# Computed values of density of states near the Fermi level and maximum atomic spin moment: crystals of three elements

Listed below are 7 crystals of three elements with their density of states near the Fermi level and maximum atomic spin moment, as obtained from PBE+rVV10L calculations in VASP. The calculations used structures previously relaxed with PBE.

| crystal | structure | DOS within 0.2 eV of the Fermi level (states/eV per atom) | max. spin moment of an atom (μB) |
|---|---|---|---|
| FeCoO3 | R-3 | 0.810 | 3.279 |
| Fe2Ni5Ir | I4/mmm | 0.868 | 2.898 |
| VCrO3 | R3 | 0.718 | 2.537 |
| Fe3CoB2 | Fmm2 | 0.735 | 1.953 |
| NbVO4 | I-4m2 | 0.536 | 1.687 |
| FeNiO3 | R-3 | 0.628 | 1.300 |
| MnAu4O4 | I-42m | 0.410 | 0.632 |

A higher density of states near the Fermi level mostly goes with a larger maximum atomic spin moment in this set. The tendency does not hold in every case. Compare Fe2Ni5Ir and FeCoO3: the former has the higher density of states near the Fermi level (0.868 states/eV per atom against 0.810 states/eV per atom), but its maximum atomic spin moment is smaller (2.898 μB against 3.279 μB). Across the table, the maximum atomic spin moment ranges from 0.632 μB for MnAu4O4 to 3.279 μB for FeCoO3.